### Results for crystals that contain iridium: formation energy, mean nearest-neighbour distance and density

We calculated the formation energy, mean nearest-neighbour distance and density of 12 crystals that contain iridium with r2SCAN, using VASP. The values are collected below.

```json
[
  {"crystal": "IrWO4 (I4_1md)", "formation energy (eV/atom)": -1.49, "mean nearest-neighbour distance (Å)": 1.9620, "density (g/cm³)": 10.885},
  {"crystal": "ZrIr2MoSi2 (Pmn2_1)", "formation energy (eV/atom)": -0.89, "mean nearest-neighbour distance (Å)": 2.4982, "density (g/cm³)": 11.559},
  {"crystal": "PtIrSi2 (Pm)", "formation energy (eV/atom)": -0.78, "mean nearest-neighbour distance (Å)": 2.4052, "density (g/cm³)": 12.549},
  {"crystal": "Pd4Ir4Si7Ge (Pm)", "formation energy (eV/atom)": -0.64, "mean nearest-neighbour distance (Å)": 2.4124, "density (g/cm³)": 10.309},
  {"crystal": "IrSi2 (fluorite)", "formation energy (eV/atom)": -0.54, "mean nearest-neighbour distance (Å)": 2.4593, "density (g/cm³)": 9.006},
  {"crystal": "NiIr3Si8 (Pm-3m)", "formation energy (eV/atom)": -0.51, "mean nearest-neighbour distance (Å)": 2.3637, "density (g/cm³)": 8.117},
  {"crystal": "CoIr2Si6 (Immm)", "formation energy (eV/atom)": -0.49, "mean nearest-neighbour distance (Å)": 2.3361, "density (g/cm³)": 7.914},
  {"crystal": "Ir3Te5Se (Cm)", "formation energy (eV/atom)": -0.37, "mean nearest-neighbour distance (Å)": 2.6053, "density (g/cm³)": 10.179},
  {"crystal": "IrTeSe (Cm)", "formation energy (eV/atom)": -0.36, "mean nearest-neighbour distance (Å)": 2.5511, "density (g/cm³)": 10.090},
  {"crystal": "Al8Cu3Ir (C222)", "formation energy (eV/atom)": -0.30, "mean nearest-neighbour distance (Å)": 2.5210, "density (g/cm³)": 5.616},
  {"crystal": "Ir6Si2Ge (P-6)", "formation energy (eV/atom)": -0.24, "mean nearest-neighbour distance (Å)": 2.4075, "density (g/cm³)": 16.507},
  {"crystal": "IrMoGe2 (P2_1)", "formation energy (eV/atom)": -0.14, "mean nearest-neighbour distance (Å)": 2.4745, "density (g/cm³)": 11.841}
]
```

Of all entries, Ir6Si2Ge reaches the highest density with 16.507 g/cm³, while Al8Cu3Ir stays at 5.616 g/cm³, the lowest value listed. The mean nearest-neighbour distance varies without a clear pattern when the crystals are ordered by density.